## Survey of crystals that contain scandium with respect to formation energy and minimum direct gap

Listed below are 11 crystals that contain scandium together with their formation energy and minimum direct gap. Each value is the result of an r2SCAN calculation performed in the unnamed plane-wave code.

| crystal | formation energy (eV/atom) | minimum direct gap (eV) |
|---|---|---|
| LaScSi2O7 (C2) | −3.4423 | 5.423 |
| ScHfTaO6 (P4_2nm) | −3.5625 | 4.029 |
| ScZrTaO6 (P4_2nm) | −3.5366 | 3.931 |
| ScAl2B2N5 (R3m) | −1.0520 | 3.264 |
| ScTaPb2O6 (I4/m) | −2.5941 | 2.907 |
| ScBN2 (P3m1) | −0.8820 | 2.333 |
| SrSc2SnO6 (R32) | −2.9389 | 2.024 |
| ScInSe2 (R3m) | −1.3605 | 1.208 |
| Sc4InBN6 (P3m1) | −1.2068 | 1.104 |
| Sc3GaN4 (C2/m) | −1.6455 | 0.925 |
| ScAuC (P6_3mc) | 0.0169 | 0.497 |

As a rule, the crystals whose formation energy is higher are those whose minimum direct gap is smaller. The tendency is not without exceptions. The tendency does not hold for ScBN2 and Sc3GaN4: with −0.8820 eV/atom the formation energy of ScBN2 is higher than the −1.6455 eV/atom of Sc3GaN4, while the minimum direct gap of ScBN2, 2.333 eV, is larger than that of Sc3GaN4, 0.925 eV. No crystal in the table exceeds the minimum direct gap of LaScSi2O7, which is 5.423 eV, and none falls below that of ScAuC, which is 0.497 eV. The mean minimum direct gap is 3.663 eV for the 5 crystals that contain oxygen and 1.555 eV for all other crystals in the table.